# Table of density and volume per atom for crystals of space group R-3m

The density and volume per atom shown for these 12 crystals of space group R-3m come from PET-MAD-S 1.6 calculations run in UPET.

| crystal | density (g/cm³) | volume per atom (Å³) |
|---|---|---|
| AlIn3N4 | 7.7 | 11.491 |
| Hf2HC | 12.5 | 12.248 |
| Li5NCl2 | 1.8 | 13.603 |
| PdRh | 12.1 | 14.310 |
| NaCu4Sb2 | 6.6 | 18.769 |
| CaMgS2 | 2.6 | 20.263 |
| InP3 | 4.2 | 20.381 |
| NaLuS2 | 5.1 | 21.526 |
| HfSn | 11.2 | 22.051 |
| MgHgTe2 | 7.2 | 27.808 |
| CuBiBr4 | 5.7 | 28.560 |
| K3Au3Sb2 | 6.5 | 30.602 |

The largest volume per atom is found for K3Au3Sb2 and the smallest for AlIn3N4, with 30.602 Å³ and 11.491 Å³. Across these crystals, the density gives no clear guide to the volume per atom.

The mean atomic mass in u, divided by the volume per atom in Å³ and multiplied by 1.6605, gives the density in g/cm³. The density hardly separates NaCu4Sb2 from K3Au3Sb2 (6.6 g/cm³ against 6.5 g/cm³), while the volume per atom does (18.769 Å³ against 30.602 Å³).